For 9 crystals of space group C2 that contain sulfur, the table gives the band gaps. These are calculated values, obtained with LAK in VASP. The atomic positions and cell shapes come from an earlier relaxation with PBEsol. The mean atomic mass column is read off the formula of each crystal and was not calculated.

| crystal | mean atomic mass (u) | band gap (eV) |
|---|---|---|
| Hf2Se3S | 104 | 2.1 |
| Sn2Se3S | 84 | 1.9 |
| Zr2Se3S | 75 | 1.8 |
| K2Hg3Ge2S8 | 72 | 2.0 |
| Ga2Ag2SeS3 | 66 | 1.8 |
| Si2Se3S | 54 | 3.0 |
| Li6HS2I | 23 | 3.8 |
| Li6HS2Br | 19 | 3.9 |
| Li6HS2Cl | 14 | 4.0 |

As a rule of thumb, a higher mean atomic mass goes with a smaller band gap in this table, with some exceptions. One exception: Hf2Se3S has a higher mean atomic mass than Ga2Ag2SeS3 (104 u against 66 u), while its band gap is larger (2.1 eV against 1.8 eV).

The 3 crystals that contain hydrogen have a mean band gap of 3.9 eV, the others one of 2.1 eV. Along Li6HS2Cl 4.0 eV, Li6HS2Br 3.9 eV, Li6HS2I 3.8 eV, where a single element moves down its group, the band gap decreases steadily.